For 7 point defects in crystals that contain tin, the maximum atomic spin moment and maximum gap near the Fermi level were calculated with PW91 using SIESTA, and the results are given below. Before these calculations, the structures were relaxed with a different method, PBEsol.

```
crystal     crystal structure                                      defect  max. spin moment of an atom (μB)  max. gap near the Fermi level (eV)
GeSn3O8                  Pmmm  Sn vacancy (site 2 of 3), cell of 23 atoms                             0.588                                 0.8
SiGe2Sn3N8                 Pm                                     12.5% C                             0.567                                 0.3
MgZnGeSnO6                 R3                  Ag-doped, cell of 40 atoms                             0.416                                 1.1
ZnSnO3                    R32                Sn vacancy, cell of 39 atoms                             0.393                                 1.3
Mg2GeSnO6                  R3         Mg-on-Ge antisite, cell of 40 atoms                             0.194                                 3.1
Si2GeSnO8                Cmmm                  Bi-doped, cell of 48 atoms                             0.185                                 0.9
ZnCdSn2O6                  R3                Zn vacancy, cell of 39 atoms                             0.161                                 1.5
```

Crystals with a larger maximum gap near the Fermi level mostly have a smaller maximum atomic spin moment. An exception is the Sn vacancy in ZnSnO3, whose maximum gap near the Fermi level of 1.3 eV is larger than that of Bi-doped Si2GeSnO8 (0.9 eV), while its maximum atomic spin moment, 0.393 μB, is larger than that of Bi-doped Si2GeSnO8, 0.185 μB. The Mg-on-Ge antisite in Mg2GeSnO6 has the largest maximum gap near the Fermi level in the table, 3.1 eV, and SiGe2Sn3N8 with 12.5% C has the smallest, 0.3 eV.